## Table of maximum atomic spin moment and band gap for crystals that contain barium

For 7 crystals that contain barium we calculated the maximum atomic spin moment and band gap with PBE+U in SIESTA, and the results are gathered in the table below. Before these calculations, all structures were relaxed with PBEsol. The mean atomic mass is not a result of the calculations but follows directly from the chemical formula.

| crystal | mean atomic mass (u) | max. spin moment of an atom (μB) | band gap (eV) |
|---|---|---|---|
| Ba2NiWO6 (Fm-3m) | 61.32 | 1.727 | 2.8 |
| BaNiWSnO6 (F-43m) | 59.46 | 1.722 | 2.6 |
| Ba2NiMoO6 (Fm-3m) | 52.53 | 1.738 | 2.1 |
| BaHfFe2O6 (R3) | 52.35 | 4.010 | 2.1 |
| BaTiFe2O6 (R3) | 39.29 | 4.096 | 1.8 |
| Ba2TaFeO6 (Fm-3m) | 60.74 | 4.136 | 1.4 |
| Ba2TiMnO6 (Fm-3m) | 47.35 | 2.837 | 1.0 |

As a rule of thumb for this table, a larger band gap goes along with a smaller maximum atomic spin moment, though not in every case. The tendency does not hold for BaTiFe2O6 and Ba2TiMnO6. Although the band gap of BaTiFe2O6 is larger (1.8 eV against 1.0 eV), its maximum atomic spin moment is larger than that of Ba2TiMnO6 (4.096 μB against 2.837 μB). Of all the crystals in the table, Ba2TaFeO6 has the largest maximum atomic spin moment at 4.136 μB, while BaNiWSnO6 has the smallest at 1.722 μB.